My calculations with PET-MAD-S 1.6 in UPET gave the formation energy, maximum zone-centre phonon frequency without LO shift and shear modulus of the 8 crystals of space group Cm shown in the table. I did not calculate the mean atomic mass, since it can be worked out from the chemical formula alone.

| crystal | formation energy (eV/atom) | max. phonon at Γ, no LO shift (cm⁻¹) | mean atomic mass (u) | shear modulus (GPa) |
|---|---|---|---|---|
| AlGa3Bi3P | -0.08 | 390.7 | 111.76 | 27.8 |
| Ge2Sn2Te3S | -0.18 | 211.4 | 99.69 | 19.6 |
| Ga2In4Sb3As3 | -0.27 | 226.8 | 99.06 | 25.3 |
| Cu4I3Cl | -0.35 | 206.8 | 83.79 | 14.2 |
| AlGaIn4P6 | -0.44 | 404.8 | 61.82 | 36.2 |
| Zn3Te2S | -0.68 | 283.4 | 80.57 | 26.1 |
| TaNbP2 | -0.79 | 455.5 | 83.95 | 93.3 |
| MgCd3Se2S2 | -0.98 | 337.8 | 72.95 | 16.1 |

At the top of the range for shear modulus is TaNbP2 with 93.3 GPa, and at the bottom is Cu4I3Cl with 14.2 GPa. In general I found that a higher maximum zone-centre phonon frequency without LO shift goes together with a higher shear modulus, but not in every case. An example that breaks the pattern is MgCd3Se2S2 compared with Ga2In4Sb3As3. Its maximum zone-centre phonon frequency without LO shift (337.8 cm⁻¹) is higher than that of Ga2In4Sb3As3 (226.8 cm⁻¹), and still its shear modulus (16.1 GPa) is lower than the 25.3 GPa of Ga2In4Sb3As3.